# Films with (100) faces: ionisation energy, minimum direct gap and electron affinity

For each of 8 films with (100) faces, the table shows the ionisation energy, minimum direct gap and electron affinity. These are calculated values (rev-vdW-DF2, CP2K). The structures come from an earlier relaxation with r2SCAN.

```
crystal,crystal structure,film,ionisation energy (eV),minimum direct gap (eV),electron affinity (eV)
AlInTl2Se4(100),I-42m,8.0 Å,5.99,1.122,5.0
Al4GaSb5(100),Imm2,8.7 Å,4.91,0.791,4.1
In3As2P(100),I-4m2,8.5 Å,4.99,0.865,4.1
Sn4PbTe4Se(100),I4/mmm,8.8 Å,4.57,0.530,4.1
Ag2HgSiTe4(100),I-42m,6.3 Å,5.11,1.107,4.1
ZrSe2(100),Pca2_1,6.7 Å,4.51,0.922,3.7
SrAgSF(100),P4/nmm,8.1 Å,4.06,0.800,3.3
BaMgSi(100),P4/nmm,4.6 Å,2.26,0.442,2.0
```

Crystals with a higher ionisation energy tend to have a larger minimum direct gap as well. Al4GaSb5(100) and ZrSe2(100) are an exception. Al4GaSb5(100) has a higher ionisation energy than ZrSe2(100) (4.91 eV and 4.51 eV), but a smaller minimum direct gap (0.791 eV and 0.922 eV).

Of all entries, AlInTl2Se4(100) has the largest minimum direct gap (1.122 eV) and BaMgSi(100) the smallest minimum direct gap (0.442 eV). The ionisation energy of Sn4PbTe4Se(100) (4.57 eV) is close to that of ZrSe2(100) (4.51 eV). Their minimum direct gap, however, differs clearly, at 0.530 eV against 0.922 eV.